In the table that follows, 17 crystals with the rock-salt structure are listed together with their shear modulus and density of states near the Fermi level, as calculated with r2SCAN in GPAW.

\begin{tabular}{lrr}
\hline
crystal & shear modulus (GPa) & DOS within 0.2 eV of the Fermi level (states/eV per atom) \\
\hline
LaTe & 23.41 & 0.671 \\
YTe & 26.31 & 0.569 \\
LaBi & 29.94 & 0.079 \\
ScBi & 36.44 & 0.153 \\
AlAs & 40.90 & 0.356 \\
MnS & 43.50 & 0.131 \\
YS & 49.96 & 0.439 \\
LuS & 51.83 & 0.401 \\
AlP & 55.95 & 0.288 \\
TaAs & 57.08 & 0.766 \\
YP & 64.76 & 0.074 \\
TaGe & 73.04 & 0.583 \\
TaSi & 79.72 & 0.538 \\
CoH & 122.15 & 0.434 \\
NbC & 210.87 & 0.354 \\
VC & 227.14 & 0.545 \\
TaC & 229.48 & 0.305 \\
\hline
\end{tabular}

The values of the shear modulus are scattered without apparent order when they are set against the density of states near the Fermi level. When one element is exchanged for its heavier homologue down the group, as in VC 227.14 GPa, NbC 210.87 GPa, TaC 229.48 GPa, the shear modulus does not change in a single direction.